This table collects calculated lattice parameter a and density for 6 crystals of space group Ia-3 that contain oxygen. The calculations used PET-MAD-S 1.6 and were carried out in UPET. Unlike the other columns, the mean atomic mass follows from the formula alone.

\begin{tabular}{lrrr}
\hline
crystal & a (Å) & density (g/cm³) & mean atomic mass (u) \\
\hline
Sc2O3 & 9.83 & 3.86 & 27.58 \\
In2O3 & 10.16 & 7.04 & 55.53 \\
Al2O3 & 8.89 & 3.85 & 20.39 \\
Ga2O3 & 9.27 & 6.26 & 37.49 \\
Y2O3 & 10.62 & 5.01 & 45.16 \\
Lu2O3 & 10.34 & 9.58 & 79.59 \\
\hline
\end{tabular}

Ranked by mean atomic mass, the crystals largely follow the same ranking in lattice parameter a, but the match is not exact. One exception is In2O3 compared with Y2O3. Its mean atomic mass of 55.53 u exceeds the 45.16 u of Y2O3, while its lattice parameter a of 10.16 Å is smaller than the 10.62 Å of Y2O3. The lattice parameter a increases monotonically along the group series Al2O3 8.89 Å, Ga2O3 9.27 Å, In2O3 10.16 Å. At 10.62 Å, the lattice parameter a of Y2O3 is the largest in the set. The lattice parameter a of Al2O3, 8.89 Å, is the smallest.